### Computed formation energy and entropy at 298 K for crystals that contain tantalum

Listed here are 8 crystals that contain tantalum together with their formation energy and entropy at 298 K, which were computed with PBEsol using VASP.

```
crystal  structure  formation energy (eV/atom)  entropy at 298 K (J/(K·mol of atoms))
TaNbIr6      Fm-3m                       -0.66                                     34
TaInNi2    Heusler                       -0.21                                     38
TaNb3C4      Pm-3m                       -0.65                                     18
TaNb3        Fm-3m                        0.00                                     37
Ta3NbP4         C2                       -1.04                                     23
Ta4AsP3         C2                       -0.90                                     26
TaV2N3         R32                       -1.36                                     13
ZrTaN2       P-3m1                       -1.33                                     20
```

In general, a higher formation energy goes along with a higher entropy at 298 K in this set. TaNb3C4 and Ta3NbP4 go against this: TaNb3C4 has the higher formation energy of the two (-0.65 eV/atom against -1.04 eV/atom), yet its entropy at 298 K is lower (18 J/(K·mol of atoms) against 23 J/(K·mol of atoms)).